## Computed surface energy and work function for films with (001) faces

We ran PBEsol in VASP on 14 films with (001) faces. What came out is the surface energy and work function you see in the table.

| crystal | crystal structure | film | surface energy (J/m²) | work function (eV) |
|---|---|---|---|---|
| Y2Al3As2(001) | C2/m | 7.0 Å | 0.70 | 3.5 |
| YSb(001) | rock salt | 6.1 Å | 0.63 | 4.0 |
| ZrC(001) | rock salt | 9.3 Å | 1.83 | 4.0 |
| HfPdSi(001) | Pnma | 7.5 Å | 2.61 | 4.0 |
| ZnBi(001) | Pbca | 12.4 Å | 0.21 | 4.1 |
| Mg6SiGe2(001) | Immm | 6.7 Å | 0.93 | 4.2 |
| W2MoSi6(001) | Fmmm | 6.8 Å | 2.56 | 4.4 |
| W3Si5Ge(001) | C2 | 6.6 Å | 2.28 | 4.4 |
| LuNi4As2(001) | P4_2/mnm | 3.7 Å | 1.68 | 4.5 |
| WSi2(001) | I4/mmm | 7.8 Å | 2.75 | 4.6 |
| MnAlGe(001) | P4/nmm | 17.5 Å | 1.48 | 4.6 |
| RhGe(001) | Pnma | 6.5 Å | 1.79 | 4.7 |
| NiS2(001) | Pa-3 | 11.0 Å | 0.34 | 4.9 |
| Au(001) | fcc | 12.4 Å | 1.17 | 5.2 |

Which crystal has the largest work function? That's Au(001), at 5.2 eV. The smallest belongs to Y2Al3As2(001), at 3.5 eV. What about the work function and the surface energy? In this table I don't see a clear link between them.